# Point defects in crystals that contain oxygen with their computed maximum gap near the Fermi level and distance to the site's neighbours

Listed are 12 point defects in crystals that contain oxygen together with their maximum gap near the Fermi level and distance to the site's neighbours. The numbers come from calculations with PBE, run in VASP 6.6.1.

| crystal | crystal structure | defect | max. gap near the Fermi level (eV) | mean distance to neighbours (Å) |
|---|---|---|---|---|
| Mg3Zn2CdO6 | P3m1 | N-doped, cell of 36 atoms | 1.038 | 2.0233 |
| MgAlGaO4 | R3m | 25% N | 1.183 | 2.0508 |
| WO3 | P-42_1m | Mo-doped, cell of 32 atoms | 1.206 | 1.9401 |
| MgZnO2 | P3m1 | 16.7% N, +2.4% biaxial strain in the (0001) plane | 1.210 | 2.0161 |
| TiSiO4 | C2 | N-doped, cell of 36 atoms | 1.856 | 1.6979 |
| SrTiO3 | cubic perovskite | Na-doped, cell of 40 atoms | 1.867 | 2.8128 |
| PbTiO3 | P4mm | 25% Sb | 2.056 | 2.1187 |
| YNbO4 | C2/c | 12.5% N | 2.304 | 1.9791 |
| KLiTa2O6 | R3 | Nb-doped, cell of 40 atoms | 2.632 | 2.0080 |
| ZnSiO3 | R32 | 25% Ga | 2.834 | 2.0249 |
| ZrO2 | P4_2/nmc | 25% Ta | 3.715 | 1.9788 |
| LaYAl2O6 | R32 | Lu-doped, cell of 40 atoms | 4.631 | 2.2379 |

Knowing the distance to the site's neighbours of a crystal here tells you little about its maximum gap near the Fermi level, because the two do not track each other in any clear way.